Calculated values of band gaps across crystals of space group P6_3mc that contain sulfur

For 7 crystals of space group P6_3mc that contain sulfur, the band gaps were calculated with LDA using GPAW 26.7.0, and the results are collected in the table below. Structural relaxation was carried out separately, using PBEsol, before the properties were calculated. The mean atomic mass column is taken from the formula rather than from the calculations.

| crystal | mean atomic mass (u) | band gap (eV) |
|---|---|---|
| HgS | 116.3 | 0.0 |
| MgHgS2 | 72.3 | 0.7 |
| CdS | 72.2 | 0.9 |
| K6ZnS4 | 38.9 | 1.9 |
| ZnS | 48.7 | 2.0 |
| ZnBeS2 | 34.6 | 2.7 |
| MgS | 28.2 | 3.2 |

On the whole, the mean atomic mass tends to fall as the band gap rises. The tendency does not hold for ZnS and K6ZnS4. The band gap is 2.0 eV for ZnS and 1.9 eV for K6ZnS4, while the mean atomic mass is 48.7 u and 38.9 u respectively, so the mean atomic mass of ZnS is higher. A steady fall in the band gap is seen when a single element is taken down its group: ZnS 2.0 eV, CdS 0.9 eV, HgS 0.0 eV.